This covers 10 crystals that contain platinum. For each one the table gives volume per atom, maximum zone-centre phonon frequency without LO shift and transverse speed of sound, calculated with MACE-MPA-0 in MACE 0.3.16.

```
crystal,volume per atom (Å³),"max. phonon at Γ, no LO shift (cm⁻¹)",transverse speed of sound (km/s)
FeCo2Ni4Pt (P4mm),11.742,236.85,2.998
Co2Ni2PtSi10 (R3m),13.783,360.73,2.898
CoNiPt (P3m1),12.954,247.85,2.726
PtIr3Si3Ge (Pm),15.031,400.75,2.633
Fe3NiPdPt (Amm2),13.257,218.65,2.605
Fe3NiPt3Ir (P2/m),13.910,252.98,2.586
TiPt3 (Cu3Au type),15.327,182.08,2.555
Fe2Ni2Pt (Cm),12.517,231.38,2.452
InAgPt2 (P4/mmm),17.126,161.01,1.826
ThPt2 (cubic Laves),19.990,205.05,1.523
```

ThPt2 has the largest volume per atom, at 19.990 Å³. FeCo2Ni4Pt has the smallest, at 11.742 Å³. If you sort by transverse speed of sound, the volume per atom mostly drops as you go. A higher transverse speed of sound tends to mean a smaller volume per atom. It doesn't hold for every pair. PtIr3Si3Ge has a transverse speed of sound of 2.633 km/s and Fe2Ni2Pt one of 2.452 km/s. Still, the volume per atom of PtIr3Si3Ge (15.031 Å³) is larger than that of Fe2Ni2Pt (12.517 Å³).